For 7 crystals that contain silicon, the formation energies were calculated with SevenNet-0 in SevenNet. The results follow. The mean atomic mass follows directly from each formula and is not a calculated quantity.

| crystal | mean atomic mass (u) | formation energy (eV/atom) |
|---|---|---|
| PdSi (P2_13) | 67.3 | -0.49 |
| Co6PdPtSi8 (R3) | 55.0 | -0.55 |
| TiCo2MoSi2 (Pmn2_1) | 53.0 | -0.74 |
| HfSiSn2O8 (Cmm2) | 47.7 | -2.32 |
| Nb2Si2C3 (I4/mmm) | 39.7 | 0.25 |
| Si2GeC3 (P6_3mc) | 27.5 | -0.04 |
| Li8SiGeO8 (Amm2) | 15.8 | -2.20 |

The data give no clear trend of formation energy with mean atomic mass. Of all entries, Nb2Si2C3 has the highest formation energy, at 0.25 eV/atom. HfSiSn2O8 has the lowest, at -2.32 eV/atom.